# Calculated substitution energy, distance to the site's neighbours and change in volume per atom for tin-doped crystals that contain sulfur

Here are 13 tin-doped crystals that contain sulfur. For each I give the substitution energy, distance to the site's neighbours and change in volume per atom as I calculated them at the PET-OMat-S level with UPET.

| crystal | crystal structure | defect | substitution energy (eV) | mean distance to neighbours (Å) | change in volume (%) |
|---|---|---|---|---|---|
| InCo3BiS2 | R-3m | Sn-doped, cell of 28 atoms | -0.73 | 2.746 | -1.18 |
| Ag3SbS3 | R3c | Sn-doped, cell of 42 atoms | 0.01 | 2.588 | -0.66 |
| Ir2SbAsS2 | P2_1 | Sn-doped, cell of 24 atoms | 0.46 | 2.583 | -0.02 |
| GaInS3 | R32 | Sn-doped, cell of 30 atoms | 0.56 | 2.632 | 0.52 |
| AlInS3 | R32 | Sn-doped, cell of 30 atoms | 0.77 | 2.664 | 0.58 |
| SiS2 | I-42d | Sn-doped, cell of 48 atoms | 0.97 | 2.425 | 1.90 |
| Ga2Ag2TeS3 | C2 | Sn-doped, cell of 32 atoms | 1.22 | 2.632 | 2.10 |
| NiS2 | Pa-3 | Sn-doped, cell of 24 atoms | 1.24 | 2.665 | 6.98 |
| MnGa2S4 | I-4 | Sn-doped, cell of 35 atoms | 1.28 | 2.472 | 1.39 |
| Zn2GaCuS4 | I-42m | Sn-doped, cell of 32 atoms | 1.66 | 2.538 | 2.23 |
| Al2Hg3S6 | R3 | Sn-doped, cell of 33 atoms | 2.09 | 2.517 | 2.36 |
| PtS | P4_2/mmc | Sn-doped, cell of 32 atoms | 2.32 | 2.530 | 2.08 |
| V5S4 | I4/m | Sn-doped, cell of 27 atoms | 4.49 | 2.668 | 4.94 |

There is a loose tendency for crystals with a higher substitution energy to have a larger change in volume per atom too. I'd point out Sn-doped PtS and Sn-doped NiS2 as a counterexample. Sn-doped PtS has a substitution energy of 2.32 eV and Sn-doped NiS2 one of 1.24 eV, while their changes in volume per atom are 2.08 % and 6.98 %, so the change in volume per atom of Sn-doped PtS is smaller. The change in volume per atom ranges from -1.18 % for Sn-doped InCo3BiS2 up to 6.98 % for Sn-doped NiS2. The 3 crystals that contain indium have a mean change in volume per atom of -0.03 %. For the others it is 2.33 %. Sn-doped Ga2Ag2TeS3 and Sn-doped NiS2 have nearly the same substitution energy (1.22 eV and 1.24 eV), but their changes in volume per atom differ clearly: 2.10 % and 6.98 %.